Calculations with PET-OMat-S+D3(BJ), run in UPET, provide the surface energy and mean nearest-neighbour distance of the 12 films with (110) faces listed below.

| crystal | crystal structure | film | surface energy (J/m²) | mean nearest-neighbour distance (Å) |
|---|---|---|---|---|
| Rb2ICl(110) | P4/mmm | 5.8 Å | 0.22 | 3.4058 |
| RbCl(110) | CsCl type | 11.0 Å | 0.29 | 3.3901 |
| NaI(110) | rock salt | 9.0 Å | 0.32 | 3.0961 |
| In4Se3(110) | Pnnm | 9.3 Å | 0.49 | 2.7414 |
| CdSe(110) | zinc blende | 4.4 Å | 0.39 | 2.5939 |
| ZnGeP2(110) | I-42d | 3.9 Å | 0.87 | 2.2718 |
| YSc3InN5(110) | I4mm | 9.2 Å | 1.37 | 2.2166 |
| BAs(110) | zinc blende | 8.5 Å | 1.90 | 2.0355 |
| ZrHfO4(110) | I4_1/a | 7.1 Å | 1.36 | 2.0193 |
| ZrO2(110) | I4_1/amd | 7.1 Å | 1.84 | 2.0054 |
| TiO2(110) | I4_1/amd | 4.0 Å | 1.74 | 1.8366 |
| LiPN2(110) | I-42d | 6.4 Å | 2.37 | 1.6922 |

Of all the entries, Rb2ICl(110) shows the largest mean nearest-neighbour distance (3.4058 Å) and LiPN2(110) the smallest (1.6922 Å). As a rule, those crystals whose surface energy is higher have a mean nearest-neighbour distance that is smaller. Not every pair follows the trend. BAs(110), whose surface energy is higher than that of TiO2(110) (1.90 J/m² versus 1.74 J/m²), has a mean nearest-neighbour distance of 2.0355 Å, which is larger than the 1.8366 Å found for TiO2(110).